**Results for films that contain tantalum: mean nearest-neighbour distance and work function**

This memo covers 9 films that contain tantalum. For each, mean nearest-neighbour distance and work function were calculated with PBE, using VASP.

| crystal | crystal structure | film | mean nearest-neighbour distance (Å) | work function (eV) |
|---|---|---|---|---|
| Ta2NbC3(001) | – | 13 Å, Nb at the surface | 2.187 | 3.6 |
| TiTa2C3(010) | Immm | 8.9 Å | 2.132 | 3.6 |
| Ta2C(10-10) | CdI2 type | 10.8 Å | 2.161 | 3.7 |
| TaN(10-10) | P-62m | 10.6 Å | 2.029 | 3.8 |
| TaTe4(110) | P4/mcc | 9.4 Å | 2.864 | 4.1 |
| HfTa2C3(001) | Immm | 9.6 Å | 2.212 | 4.3 |
| TiTaRu2(100) | Pmma | 8.9 Å | 2.620 | 4.5 |
| TaNbMo3(11-20) | R3m | 6.8 Å | 2.692 | 4.6 |
| TaW(010) | Cmmm | 18.5 Å | 2.773 | 4.8 |

The trend is positive. Crystals whose work function is larger usually show a larger mean nearest-neighbour distance. The trend fails for TaN(10-10) and Ta2NbC3(001). Of the two, TaN(10-10) has the larger work function, at 3.8 eV against 3.6 eV. Yet its mean nearest-neighbour distance of 2.029 Å is smaller than the 2.187 Å of Ta2NbC3(001).

TiTaRu2(100) and TaTe4(110) are another exception. TiTaRu2(100) has the larger work function (4.5 eV against 4.1 eV), but its mean nearest-neighbour distance is smaller (2.620 Å against 2.864 Å). The 4 crystals that contain carbon have a mean work function of 3.8 eV. The others average 4.4 eV.